Data set of films that contain cobalt with mean nearest-neighbour distance and surface energy

The data set covers 7 films that contain cobalt. For each of them it gives the mean nearest-neighbour distance and surface energy, calculated with PET-OMAD-S using UPET.

```json
[
  {"crystal": "CoIrSiGe(100)", "crystal structure": "P2_1", "film": "14.1 Å", "mean nearest-neighbour distance (Å)": 2.37, "surface energy (J/m²)": 1.4},
  {"crystal": "CoPdO2(100)", "crystal structure": "R-3m", "film": "7.2 Å", "mean nearest-neighbour distance (Å)": 1.88, "surface energy (J/m²)": 1.3},
  {"crystal": "TaCo2(10-10)", "crystal structure": "P6_3/mmc", "film": "4.1 Å", "mean nearest-neighbour distance (Å)": 2.38, "surface energy (J/m²)": 2.9},
  {"crystal": "CoS(10-10)", "crystal structure": "NiAs type", "film": "8.6 Å", "mean nearest-neighbour distance (Å)": 2.21, "surface energy (J/m²)": 0.6},
  {"crystal": "TiCoMo(010)", "crystal structure": "Ima2", "film": "5.8 Å", "mean nearest-neighbour distance (Å)": 2.40, "surface energy (J/m²)": 2.7},
  {"crystal": "CoNiSi2(100)", "crystal structure": "Pmn2_1", "film": "7.9 Å", "mean nearest-neighbour distance (Å)": 2.23, "surface energy (J/m²)": 2.3},
  {"crystal": "CoIrSi2(100)", "crystal structure": "P2_1", "film": "9.1 Å", "mean nearest-neighbour distance (Å)": 2.30, "surface energy (J/m²)": 2.3}
]
```

The highest surface energy in the table belongs to TaCo2(10-10), at 2.9 J/m², and the lowest to CoS(10-10), at 0.6 J/m². Across the table, a larger mean nearest-neighbour distance is mostly found in crystals whose surface energy is higher. For CoNiSi2(100) and CoIrSiGe(100) the tendency is reversed: surface energy 2.3 J/m² against 1.4 J/m², mean nearest-neighbour distance 2.23 Å against 2.37 Å, so CoNiSi2(100) has the higher surface energy but the smaller mean nearest-neighbour distance.